Here we present density, volume per atom and formation energy for 14 crystals that contain tantalum, all calculated with PBE in CP2K.

<table>
<tr><th>crystal</th><th>structure</th><th>density (g/cm³)</th><th>volume per atom (Å³)</th><th>formation energy (eV/atom)</th></tr>
<tr><td>TaNbW2S5O3</td><td>Cm</td><td>7.2</td><td>16.27</td><td>-1.1678</td></tr>
<tr><td>Ba2TaAlO6</td><td>P4/mmm</td><td>7.2</td><td>13.26</td><td>-2.9821</td></tr>
<tr><td>TaV2MoP4</td><td>P-6m2</td><td>7.3</td><td>14.38</td><td>-0.8309</td></tr>
<tr><td>TaNbP2</td><td>Pmmn</td><td>8.6</td><td>16.22</td><td>-0.6097</td></tr>
<tr><td>TaCoNiSi2</td><td>I-4m2</td><td>9.2</td><td>12.81</td><td>-0.4519</td></tr>
<tr><td>TiTaPb2O6</td><td>Pmm2</td><td>9.4</td><td>13.06</td><td>-2.1985</td></tr>
<tr><td>TaAl</td><td>WC type</td><td>10.0</td><td>17.24</td><td>-0.1839</td></tr>
<tr><td>TaAl</td><td>C2/m</td><td>10.2</td><td>16.99</td><td>-0.1185</td></tr>
<tr><td>TaNb3Bi2As2</td><td>Pmm2</td><td>10.2</td><td>20.88</td><td>-0.0514</td></tr>
<tr><td>Ta3Al3Ru2</td><td>Pmm2</td><td>10.8</td><td>15.83</td><td>-0.3291</td></tr>
<tr><td>ZrTa3Nb2Sn2</td><td>Pmm2</td><td>11.2</td><td>19.55</td><td>-0.0365</td></tr>
<tr><td>Hf5Ta</td><td>P-62m</td><td>13.6</td><td>21.87</td><td>0.0894</td></tr>
<tr><td>TaRu3</td><td>Cu3Au type</td><td>13.6</td><td>14.75</td><td>-0.1980</td></tr>
<tr><td>Hf2Ta3C5</td><td>R-3m</td><td>13.8</td><td>11.53</td><td>-0.8791</td></tr>
</table>

- Crystals with a larger volume per atom tend to have a higher formation energy as well.
- An exception appears for TaNbW2S5O3 and TaCoNiSi2, where TaNbW2S5O3 has the larger volume per atom (16.27 Å³ against 12.81 Å³) but a lower formation energy (-1.1678 eV/atom against -0.4519 eV/atom).
- Ba2TaAlO6 and Hf2Ta3C5 do not follow the tendency either, since Ba2TaAlO6 has the larger volume per atom (13.26 Å³ vs. 11.53 Å³) while its formation energy is lower than that of Hf2Ta3C5 (-2.9821 eV/atom vs. -0.8791 eV/atom).
- The mean formation energy comes to -2.1161 eV/atom across the 3 crystals that contain oxygen, and to -0.3272 eV/atom across the others.
- The formation energy ranges from -2.9821 eV/atom for Ba2TaAlO6 to 0.0894 eV/atom for Hf5Ta.